# Computed surface energy and mean nearest-neighbour distance for films with (001) faces

For 9 films with (001) faces, the surface energy and mean nearest-neighbour distance given here were obtained from PBEsol calculations carried out with SIESTA 5.4.2.

| crystal | crystal structure | film | surface energy (J/m²) | mean nearest-neighbour distance (Å) |
|---|---|---|---|---|
| Ta2O5(001) | C2/c | 5.4 Å | 1.710 | 1.83 |
| Cu2AuSn(001) | Cmcm | 8.8 Å | 1.193 | 2.69 |
| CuAsS(001) | Pnma | 8.2 Å | 1.159 | 2.22 |
| SrNiO2(001) | Cmcm | 7.4 Å | 1.137 | 2.01 |
| CdO(001) | rock salt | 11.8 Å | 0.862 | 2.34 |
| AgAu2Sn(001) | Cmcm | 12.3 Å | 0.788 | 2.91 |
| Ba2MoO4(001) | I4/mmm | 13.5 Å | 0.569 | 2.23 |
| BaSe(001) | rock salt | 9.8 Å | 0.394 | 3.23 |
| NaCl(001) | rock salt | 14.0 Å | 0.198 | 2.79 |

The surface energy and the mean nearest-neighbour distance tend to move in opposite directions: where the surface energy is higher, the mean nearest-neighbour distance is mostly smaller. The tendency does not hold for every pair. Cu2AuSn(001) has the higher surface energy (1.193 J/m² against 1.137 J/m² for SrNiO2(001)), yet its mean nearest-neighbour distance of 2.69 Å is larger than that of SrNiO2(001), at 2.01 Å. The mean nearest-neighbour distance is largest for BaSe(001), at 3.23 Å, and smallest for Ta2O5(001), at 1.83 Å.